**Films with (110) faces that contain carbon: electron affinity, band gap and ionisation energy**

Here you find 7 films with (110) faces that contain carbon with their electron affinity, band gap and ionisation energy, all calculated with HSE06@PBE using GPAW. For the structures themselves I relied on a prior relaxation with PBE.

\begin{tabular}{lrrrrr}
\hline
crystal & crystal structure & film & electron affinity (eV) & band gap (eV) & ionisation energy (eV) \\
\hline
NaC(110) & I4\_1/acd & 4.8 Å & 0.8 & 4.78 & 5.567 \\
GeSiC2(110) & I-42d & 6.4 Å, H-capped & 2.0 & 3.51 & 5.486 \\
SnC(110) & zinc blende & 5.4 Å, H-capped & 2.1 & 3.06 & 5.175 \\
SiC(110) & zinc blende & 7.7 Å, H-capped & 2.7 & 3.03 & 5.720 \\
SiSnC2(110) & I-42d & 10.1 Å & 4.4 & 1.22 & 5.607 \\
HfC(110) & zinc blende & 7.1 Å & 2.7 & 1.03 & 3.731 \\
Si3GeC2(110) & C222\_1 & 9.1 Å & 3.9 & 1.01 & 4.930 \\
\hline
\end{tabular}

The band gap ranges from 1.01 eV for Si3GeC2(110) up to 4.78 eV for NaC(110). On the whole, electron affinity falls as band gap rises in this table, though not in every case. Not every pair fits. The electron affinity of SiSnC2(110) is larger than that of HfC(110) (4.4 eV against 2.7 eV), although the band gap of SiSnC2(110) is larger (1.22 eV against 1.03 eV).